### Elastic constant C44, density of states near the Fermi level and maximum zone-centre phonon frequency without LO shift of crystals of space group F-43m

Calculated values of elastic constant C44, density of states near the Fermi level and maximum zone-centre phonon frequency without LO shift for 13 crystals of space group F-43m follow. Method: PBEsol, program: VASP.

| crystal | C44 (GPa) | DOS within 0.2 eV of the Fermi level (states/eV per atom) | max. phonon at Γ, no LO shift (cm⁻¹) |
|---|---|---|---|
| LuYMgOs | 32.7 | 0.6 | 269 |
| CaHfZnIr | 36.0 | 0.6 | 257 |
| LiGaCdPt | 49.2 | 0.3 | 334 |
| AlNiCu2 | 124.0 | 0.4 | 315 |
| AlCu2Ag | 81.3 | 0.3 | 264 |
| Li2MgCd | 31.7 | 0.4 | 337 |
| LiTiFePt | 63.3 | 1.0 | 472 |
| GaCu2Ag | 65.9 | 0.3 | 191 |
| TiTaW2 | 80.2 | 1.1 | 266 |
| TiCu4Pt | 73.7 | 0.4 | 393 |
| LuZnInNi | 59.6 | 0.5 | 174 |
| Na2AuSn | 23.0 | 0.3 | 202 |
| InCu4Pd | 55.9 | 0.3 | 344 |

The maximum zone-centre phonon frequency without LO shift is highest for LiTiFePt at 472 cm⁻¹ and lowest for LuZnInNi at 174 cm⁻¹. Density of states near the Fermi level and maximum zone-centre phonon frequency without LO shift look unrelated across these entries. Mean maximum zone-centre phonon frequency without LO shift: 400 cm⁻¹ for the 3 entries that contain platinum, 262 cm⁻¹ for the rest.